Computed density of states near the Fermi level and Fermi velocity of crystals that contain silver

For 10 crystals that contain silver, density of states near the Fermi level and Fermi velocity were calculated with PBEsol in FLEUR MaX-R8.1 and are given in the table. Before these calculations, the structures had been relaxed with r2SCAN. Unlike the other columns, the mean atomic mass followed directly from the formula.

| crystal | structure | DOS within 0.2 eV of the Fermi level (states/eV per atom) | mean Fermi velocity (×10⁵ m/s) | mean atomic mass (u) |
|---|---|---|---|---|
| TiAgRuW | P4mm | 0.6 | 3.353 | 110.2 |
| AgPt | P4/nmm | 0.9 | 3.972 | 151.5 |
| TaAg | P4/nmm | 0.8 | 4.181 | 144.4 |
| Ni2AgSn | Heusler | 0.6 | 6.074 | 86.0 |
| Ag3As | Pmm2 | 0.3 | 7.197 | 99.6 |
| GaCu2Ag | P4/mmm | 0.3 | 10.461 | 76.2 |
| AgAu3 | Pmm2 | 0.3 | 10.893 | 174.7 |
| CuAg | WC type | 0.3 | 10.971 | 85.7 |
| Cu2AgSn | F-43m | 0.2 | 11.604 | 88.4 |
| InCu2Ag | F-43m | 0.3 | 12.680 | 87.4 |

On the whole, a higher Fermi velocity went with a lower density of states near the Fermi level in this table. Against this tendency, TaAg had a higher Fermi velocity than TiAgRuW (4.181 ×10⁵ m/s and 3.353 ×10⁵ m/s) but a higher density of states near the Fermi level (0.8 states/eV per atom and 0.6 states/eV per atom). A mean Fermi velocity of 11.429 ×10⁵ m/s was found for the 4 crystals that contain copper, and of 5.945 ×10⁵ m/s for the others. The highest Fermi velocity was found for InCu2Ag, at 12.680 ×10⁵ m/s. The lowest Fermi velocity was that of TiAgRuW, at 3.353 ×10⁵ m/s.